# Crystals of three elements: effective electron mass, effective hole mass and band gap

In this exercise we examine 9 crystals of three elements. The table reports their effective electron mass, effective hole mass and band gap, each calculated with PBE+rVV10L+U as implemented in VASP. The structures on which these results rest had been relaxed with PBEsol beforehand.

```
crystal,electron mass (mₑ),hole mass (mₑ),band gap (eV)
Zn2TeSe (P2),0.1,0.2,0.62
FeSbO3 (P4mm),0.3,0.5,0.76
CdGeN2 (R-3m),0.1,0.6,0.36
ZnGeN2 (R-3m),0.3,0.7,1.02
MgGeN2 (R-3m),0.4,0.7,2.43
Na5Br2Cl3 (Immm),0.4,1.3,4.26
Si3GeO8 (C2),0.6,2.5,4.55
TiSi3O8 (C2),5.7,2.9,4.99
Si3SnO8 (C2),0.7,3.8,3.52
```

A larger effective electron mass is generally accompanied by a larger band gap in this table. Consider, as a counterexample, Si3SnO8 and Na5Br2Cl3. The effective electron mass is 0.7 mₑ for Si3SnO8 and 0.4 mₑ for Na5Br2Cl3, whereas the band gap is 3.52 eV and 4.26 eV, so the band gap of Si3SnO8 is smaller despite its larger effective electron mass. For the 3 crystals that contain silicon, the mean effective electron mass amounts to 2.3 mₑ, compared with 0.3 mₑ for the remainder of the table.